The table below lists the density and maximum zone-centre phonon frequency without LO shift of 15 crystals of space group P31m, all calculated with r2SCAN in the unnamed plane-wave code.

| crystal | density (g/cm³) | max. phonon at Γ, no LO shift (cm⁻¹) |
|---|---|---|
| K3As5O9 | 3.14 | 856.90 |
| Rb3As5O9 | 3.63 | 853.10 |
| Si6GeC5 | 3.54 | 811.76 |
| Al5InN6 | 4.15 | 775.29 |
| AlGa2In3N6 | 6.20 | 708.75 |
| Na6S5O | 2.07 | 674.95 |
| Ga6AsN5 | 6.06 | 655.74 |
| MgZn2Cd3O6 | 5.84 | 558.08 |
| In6As5N | 5.78 | 483.01 |
| Al5InP6 | 2.83 | 448.78 |
| Al2Ga3InAs6 | 4.84 | 365.68 |
| Si3Ge6SnPb2 | 5.65 | 347.10 |
| Al5InSb6 | 4.48 | 317.67 |
| In6SbAs2P3 | 5.19 | 309.78 |
| Mg5CdTe6 | 4.06 | 261.60 |

The density ranges from 2.07 g/cm³ for Na6S5O up to 6.20 g/cm³ for AlGa2In3N6. There is no evident pattern connecting the maximum zone-centre phonon frequency without LO shift with the density among these crystals.